## Computed maximum shift of a host atom, defect formation energy and density of states near the Fermi level of selected point defects in crystals that contain gallium

This table gives maximum shift of a host atom, defect formation energy and density of states near the Fermi level for 14 point defects in crystals that contain gallium. None of these values are measured. They come from PBEsol calculations carried out in GPAW 26.7.0.

```
crystal,crystal structure,defect,max. shift of a host atom (Å),defect formation energy (eV),DOS within 0.4 eV of the Fermi level (states/eV per atom)
Li4GaAu2As,R3m,"Ga vacancy, cell of 31 atoms",0.5,1.54,0.23
Ga2GeTe4,–,"Ga vacancy (site 1 of 2), sheet, cell of 27 atoms",0.3,1.48,0.44
Hf6Ga2Fe,P-62m,"Fe-on-Hf antisite (13-fold site), cell of 27 atoms",0.1,1.38,0.98
Ga3Sb2As,P3m1,"H interstitial, cell of 25 atoms",0.5,1.21,0.12
Li2GaRh,F-43m,"Li vacancy (next to 4 Li and 4 Rh), cell of 31 atoms",0.1,1.18,0.33
Li2Ga2SiGe,P-4m2,"Ge-on-Ga antisite, cell of 24 atoms",0.0,0.80,0.18
Al7Ga,Cmmm,"Ga vacancy, cell of 31 atoms",0.1,0.61,0.41
YGa3,Cu3Au type,"Y interstitial, cell of 33 atoms",0.7,0.38,0.40
Li3Ga2,R-3m,"Ga-on-Li antisite (next to 7 Ga and 7 Li), cell of 35 atoms",0.1,0.08,0.20
Al3Ga2,Immm,"Al-on-Ga antisite, cell of 35 atoms",0.0,0.03,0.40
Al2Ga,C2/c,"Al-on-Ga antisite, cell of 36 atoms",0.0,-0.08,0.42
Ga3InC3,P-6m2,"C vacancy (5-fold site), cell of 27 atoms",0.2,-0.23,0.24
Li2Ga,Cmcm,"Ga-on-Li antisite (8-fold site), cell of 36 atoms",0.1,-0.30,0.23
TiGa3,I4/mmm,"Ti-on-Ga antisite (site 2 of 2), cell of 36 atoms",0.1,-0.38,0.40
```

The density of states near the Fermi level is highest for the Fe-on-Hf antisite in Hf6Ga2Fe (0.98 states/eV per atom) and lowest for the H interstitial in Ga3Sb2As (0.12 states/eV per atom). Sorting the table by density of states near the Fermi level does not bring the maximum shift of a host atom into any recognizable order. The 5 crystals that contain lithium have a mean density of states near the Fermi level of 0.23 states/eV per atom, compared with 0.42 states/eV per atom for the others.